### Calculated values of transverse speed of sound and elastic constant C12 for crystals that contain tantalum

Listed below are the transverse speed of sound and elastic constant C12 of 7 crystals that contain tantalum, each computed at the PET-OMAD-S level with UPET 0.3.1.

```
crystal,transverse speed of sound (km/s),C12 (GPa)
Ta2Rh (I4/mcm),1.88,193.83
HfTaN (P4/nmm),2.21,188.66
TaWMo2 (Heusler),2.54,172.63
TaCu (P4/mmm),2.14,163.28
TaBeSi (P6_3/mmc),3.59,128.90
Ta2PbO6 (P-31m),2.22,120.65
Ta2Be (I4/mcm),2.64,93.53
```

When the crystals were compared pairwise, the one with the higher transverse speed of sound usually had the lower elastic constant C12. The trend was broken by HfTaN and TaCu: although the transverse speed of sound was higher for HfTaN (2.21 km/s) than for TaCu (2.14 km/s), the elastic constant C12 of HfTaN was higher, at 188.66 GPa against 163.28 GPa.